### Results for crystals that contain platinum: elastic constant C11, Young's modulus and Poisson's ratio

For 6 crystals that contain platinum, we calculated elastic constant C11, Young's modulus and Poisson's ratio with PBE+D3(BJ) as implemented in VASP, and the results are collected below.

```
crystal  structure  C11 (GPa)  Young's modulus (GPa)  Poisson's ratio
ZrPtS4        P3m1        158                   67.8           0.2546
Pt2SnS6      P-31m        163                   59.0           0.2611
PtTe2    CdI2 type        165                  106.8           0.2543
PtSnS4       P-3m1        166                   72.2           0.2362
PtSe2    CdI2 type        192                  108.7           0.2421
PtS2     CdI2 type        231                  116.7           0.1827
```

On the whole, a crystal with a higher elastic constant C11 usually has a lower Poisson's ratio. The tendency does not hold for Pt2SnS6 compared with ZrPtS4. Although the elastic constant C11 of Pt2SnS6 is higher, at 163 GPa against 158 GPa, its Poisson's ratio of 0.2611 is higher than the 0.2546 of ZrPtS4.

In the series PtS2 0.1827, PtSe2 0.2421, PtTe2 0.2543, only one element changes, moving down its group, and the Poisson's ratio rises at every step. For the Poisson's ratio, the extremes are Pt2SnS6 (0.2611) and PtS2 (0.1827).